# The density of states near the Fermi level and volume per atom of crystals of space group Cmmm, calculated

Calculated values of density of states near the Fermi level and volume per atom follow for 8 crystals of space group Cmmm. Method: PBEsol. Program: SIESTA 5.4.2. Unlike the other columns, mean atomic mass follows from the formula alone.

| crystal | DOS within 0.2 eV of the Fermi level (states/eV per atom) | mean atomic mass (u) | volume per atom (Å³) |
|---|---|---|---|
| GaIn3Se4 | 0.38 | 91.3 | 24.283 |
| ZrSnS4 | 0.13 | 56.4 | 23.116 |
| NbMo3 | 0.49 | 95.2 | 15.893 |
| HfTiSi2 | 0.48 | 70.6 | 15.685 |
| Ti4Si3Ge | 0.57 | 43.5 | 14.613 |
| LaWO4 | 0.39 | 64.5 | 14.287 |
| MnZn3 | 0.62 | 62.8 | 12.951 |
| Cu3Rh | 0.70 | 73.4 | 12.005 |

The smallest volume per atom is that of Cu3Rh, 12.005 Å³. The largest is that of GaIn3Se4, 24.283 Å³. Broadly, as the volume per atom rises here, the density of states near the Fermi level falls. One exception: NbMo3 has a larger volume per atom than LaWO4, 15.893 Å³ against 14.287 Å³, but a higher density of states near the Fermi level, 0.49 states/eV per atom against 0.39 states/eV per atom.